**Table of defect formation energy and density of states near the Fermi level for tantalum vacancies**

The table below gives the defect formation energy and density of states near the Fermi level of 13 tantalum vacancies, which I calculated with r2SCAN in VASP.

| crystal | crystal structure | defect | defect formation energy (eV) | DOS within 0.4 eV of the Fermi level (states/eV per atom) |
|---|---|---|---|---|
| Zr2TaGe2 | P4/mbm | Ta vacancy, cell of 39 atoms | 2.373 | 0.48 |
| Ta2F | Fmmm | Ta vacancy, cell of 35 atoms | 1.281 | 0.56 |
| Ta2Ag | Cmmm | Ta vacancy (14-fold site), cell of 35 atoms | 2.506 | 0.85 |
| Ta3WMo2 | Amm2 | Ta vacancy (next to 4 Mo, 8 Ta and 2 W), cell of 23 atoms | 3.558 | 0.74 |
| Ta7Nb9 | Pm-3m | Ta vacancy (site 3 of 3), cell of 31 atoms | 2.410 | 1.15 |
| TaSn2 | I4/mcm | Ta vacancy, cell of 23 atoms | 1.424 | 0.57 |
| Ta4WMo5 | P4/mmm | Ta vacancy (site 2 of 2), cell of 39 atoms | 5.026 | 0.64 |
| TaNbAsP | Imm2 | Ta vacancy, cell of 35 atoms | 3.989 | 0.37 |
| TiTa3Si8 | C222 | Ta vacancy (10-fold site), cell of 23 atoms | 3.299 | 0.26 |
| Ta2Nb4C3 | Cm | Ta vacancy (site 2 of 2), cell of 26 atoms | 5.070 | 0.45 |
| Sc5Ta5Ge6 | Pm | Ta vacancy (site 1 of 4), cell of 31 atoms | 1.816 | 0.56 |
| TiTaAl2 | P4/mmm | Ta vacancy, cell of 31 atoms | 1.486 | 0.58 |
| TaNbCN | Pmm2 | Ta vacancy (next to 4 C and 2 N), cell of 31 atoms | 4.278 | 0.45 |

Of all entries, the Ta vacancy in Ta2Nb4C3 shows the highest defect formation energy (5.070 eV) and the Ta vacancy in Ta2F the lowest (1.281 eV). There is no evident tendency linking density of states near the Fermi level and defect formation energy among these entries. Averaged over the 4 crystals that contain niobium, the defect formation energy is 3.937 eV. For the rest it is 2.530 eV. Each defect is neutral, and its energy assumes that atoms are exchanged with the pure elements.